Computed values: volume per atom and density of crystals that contain iridium

In this example, VASP 6.6.1 and MS2 were used to calculate the volume per atom and density for 9 crystals that contain iridium, and the results are collected in the table below. The column with the mean atomic mass is worked out from the formula and is not an output of the calculations.

| crystal | structure | volume per atom (Å³) | density (g/cm³) | mean atomic mass (u) |
|---|---|---|---|---|
| Al2CoIr | I4/mmm | 12.4 | 10.190 | 76.3 |
| IrSi | CsCl type | 13.1 | 13.918 | 110.2 |
| AlIr | CsCl type | 13.3 | 13.673 | 109.6 |
| Co2AgIr | P4/mmm | 13.4 | 12.934 | 104.5 |
| CoNi2IrSi8 | P2/m | 13.4 | 6.115 | 49.4 |
| VIr3 | Cu3Au type | 13.6 | 19.130 | 156.9 |
| TaIr3 | Cu3Au type | 14.6 | 21.580 | 189.4 |
| LiIn2Ir | Heusler | 16.7 | 10.686 | 107.2 |
| CaIr2 | cubic Laves | 17.6 | 13.386 | 141.5 |

As a general pattern, the density tends to be higher where the mean atomic mass is higher. Some crystals may not follow it. Exceptions do occur, such as LiIn2Ir compared with Co2AgIr. With 107.2 u against 104.5 u, LiIn2Ir has the higher mean atomic mass, but its density (10.686 g/cm³) is lower than that of Co2AgIr (12.934 g/cm³).

Although the atoms of LiIn2Ir are heavier than those of Co2AgIr, they take up more room (16.7 Å³ against 13.4 Å³ per atom). Density is mean atomic mass over volume per atom, and here the larger volume outweighs the larger mass, so LiIn2Ir is less dense. Among these crystals, TaIr3 has the highest density (21.580 g/cm³). The lowest value, 6.115 g/cm³, is found for CoNi2IrSi8. If we average separately, the 3 crystals that contain cobalt reach a mean density of 9.746 g/cm³, and the rest reach 15.395 g/cm³.